### Work function and mean nearest-neighbour distance across a set of films that contain hafnium

In VASP, with PBEsol, the work function and mean nearest-neighbour distance were calculated for 16 films that contain hafnium, and the table reports the results.

```
crystal         crystal structure                     film  work function (eV)  mean nearest-neighbour distance (Å)
HfSiC2(11-20)                P3m1                    5.0 Å                3.76                               1.9379
HfTi4N5(010)                 Immm                    8.6 Å                2.69                               2.0634
ZrHfC2(110)                P4/mmm                    4.6 Å                3.11                               2.2019
HfSiO(100)                 P4/nmm                    8.2 Å                4.33                               2.2197
HfCoNiSi2(100)             P4/nmm                    7.4 Å                4.66                               2.3084
HfNiSi(110)                     –  10 Å, Hf at the surface                4.08                               2.4048
HfNiSi2(100)               Pmn2_1                    5.7 Å                4.31                               2.4272
HfTiSi2(100)               Pmn2_1                    7.4 Å                3.84                               2.4787
HfMoAs4(010)                   Cm                    8.4 Å                4.50                               2.5471
HfPdSi(001)                     –  11 Å, Si at the surface                3.94                               2.5480
HfSe(11-20)               WC type                    8.7 Å                3.60                               2.6501
ZrHfAs4(100)               Pmn2_1                    5.5 Å                4.60                               2.6776
HfAl2(10-10)             P6_3/mmc                    9.0 Å                3.96                               2.7047
HfGa2(001)               I4_1/amd                   12.6 Å                4.00                               2.7677
HfTi(100)                      C2                   10.5 Å                3.77                               2.7975
Hf2Au(001)                      –  12 Å, Hf at the surface                4.10                               2.9112
```

The work function gives no clear indication of the mean nearest-neighbour distance here. At 2.9112 Å, the mean nearest-neighbour distance of Hf2Au(001) is the largest in the set. That of HfSiC2(11-20), 1.9379 Å, is the smallest.